# Calculated mean nearest-neighbour distance and density of crystals that contain sulfur

We calculated the mean nearest-neighbour distance and density of 6 crystals that contain sulfur with PBE+D4+U, using VASP, and collected the results in the table below. No calculation was needed for the mean atomic mass. It is fixed by each formula.

| crystal | mean atomic mass (u) | mean nearest-neighbour distance (Å) | density (g/cm³) |
|---|---|---|---|
| Ga2Cu2SeS3 (C2) | 55 | 2.300 | 4.77 |
| ZnS (zinc blende) | 49 | 2.310 | 4.26 |
| Zn3SeS2 (I-4m2) | 57 | 2.323 | 4.78 |
| In2Cu2SeS3 (C2) | 66 | 2.364 | 5.05 |
| Mg3SeS2 (I-4m2) | 36 | 2.465 | 2.54 |
| Cd3SeS2 (I-4m2) | 80 | 2.560 | 5.06 |

By density, Cd3SeS2 comes out on top with 5.06 g/cm³ and Mg3SeS2 at the bottom with 2.54 g/cm³. Sorted by mean atomic mass or by density, the crystals come out in exactly the same order.